**Calculated values of band gap and effective electron mass for crystals that contain nitrogen**

We calculated the band gap and effective electron mass of 10 crystals that contain nitrogen with rev-vdW-DF2, running CP2K, and the values are set out in the table below. The atomic positions and cells had been relaxed with PBE before the present calculations were made. No calculation was needed for the mean atomic mass, which was obtained from the formula of each crystal. It should be kept in mind that some of these crystals existed only on paper, and calculations of this kind did not establish whether each could be made.

```
crystal            band gap (eV)  electron mass (mₑ)  mean atomic mass (u)
Ge3N4 (I-43d)               1.61                0.20                 39.13
YAl5N6 (C2/m)               1.81                0.38                 25.65
AlGa2BN4 (Cm)               2.64                0.29                 29.16
ScTaN2F2 (P-4m2)            2.43                1.04                 48.65
YGa5N6 (C2/m)               0.90                0.12                 43.46
Al3GaIn2P2N4 (P1)           1.34                0.16                 41.52
YTaN2F2 (P-4m2)             1.93                0.74                 55.98
Ga4P3N (P-4m2)              0.41                0.07                 48.23
Al2Ga2As3N (C2)             0.31                0.06                 54.02
AlIn2BN4 (Cm)               0.57                0.15                 40.43
```

Of all the crystals listed, AlGa2BN4 had the largest band gap and Al2Ga2As3N the smallest. Crystals with a larger effective electron mass tended to have a larger band gap as well. This did not hold for YTaN2F2 and AlGa2BN4. The effective electron mass of YTaN2F2 was larger (0.74 mₑ against 0.29 mₑ), while its band gap was smaller (1.93 eV against 2.64 eV).